The table lists the Fermi velocity and density of states near the Fermi level of 12 crystals that contain silicon, which we calculate with r2SCAN in GPAW. We take the crystal structures as relaxed with PBE and do not relax them again. We take the mean atomic mass directly from the formula, not from the calculations.

| crystal | structure | mean Fermi velocity (×10⁵ m/s) | DOS within 0.2 eV of the Fermi level (states/eV per atom) | mean atomic mass (u) |
|---|---|---|---|---|
| CoMoSi | half-Heusler | 1.919 | 1.02 | 60.99 |
| TaNi2Si | P4mm | 3.748 | 0.70 | 81.61 |
| MgSiSb2 | R-3m | 7.136 | 0.51 | 73.98 |
| ZrTaSi2 | Pmmm | 6.090 | 0.49 | 82.09 |
| ZrNiSi2 | P4/mmm | 5.078 | 0.44 | 51.52 |
| TiTaSi2 | Immm | 5.808 | 0.43 | 71.25 |
| Hf2SiC | Pmm2 | 3.196 | 0.34 | 99.27 |
| FeSi2 | P4/mmm | 2.465 | 0.34 | 37.34 |
| MgSiP2 | R-3m | 5.732 | 0.32 | 28.58 |
| Ni2SiGe | Pmm2 | 6.037 | 0.29 | 54.53 |
| NiSi2 | fluorite | 6.867 | 0.28 | 38.29 |
| Si2GeC | P-4m2 | 4.616 | 0.16 | 35.20 |

Among the crystals, MgSiSb2 reaches the highest Fermi velocity with 7.136 ×10⁵ m/s, while CoMoSi shows the lowest Fermi velocity with 1.919 ×10⁵ m/s. The Fermi velocity does not follow the density of states near the Fermi level in any clear way across these crystals.